**Table: maximum atomic spin moments of crystals of space group P-3m1**

We look at 9 crystals of space group P-3m1. Their maximum atomic spin moments were calculated with PBE. The code was VASP. The crystal structures were relaxed beforehand with PBEsol. Mean atomic mass comes from the formula alone. No calculation is needed.

```json
[
  {"crystal": "FeHgSb2", "mean atomic mass (u)": 124.99, "max. spin moment of an atom (μB)": 1.331},
  {"crystal": "ZnFeSb2", "mean atomic mass (u)": 91.19, "max. spin moment of an atom (μB)": 1.015},
  {"crystal": "Al2FeCo3", "mean atomic mass (u)": 47.77, "max. spin moment of an atom (μB)": 2.678},
  {"crystal": "MnCr2As3", "mean atomic mass (u)": 63.95, "max. spin moment of an atom (μB)": 2.516},
  {"crystal": "Mn3CrTe4", "mean atomic mass (u)": 90.90, "max. spin moment of an atom (μB)": 3.524},
  {"crystal": "Ba2VGeS6", "mean atomic mass (u)": 59.06, "max. spin moment of an atom (μB)": 1.046},
  {"crystal": "AlFe2Co3", "mean atomic mass (u)": 52.58, "max. spin moment of an atom (μB)": 2.744},
  {"crystal": "Cr4Sn2CN", "mean atomic mass (u)": 58.93, "max. spin moment of an atom (μB)": 0.938},
  {"crystal": "Sr3Zr2RuO9", "mean atomic mass (u)": 46.02, "max. spin moment of an atom (μB)": 1.407}
]
```

Sorting by maximum atomic spin moment gives no clear order in mean atomic mass. The two look unrelated in this set. The largest maximum atomic spin moment in the table belongs to Mn3CrTe4. The smallest belongs to Cr4Sn2CN.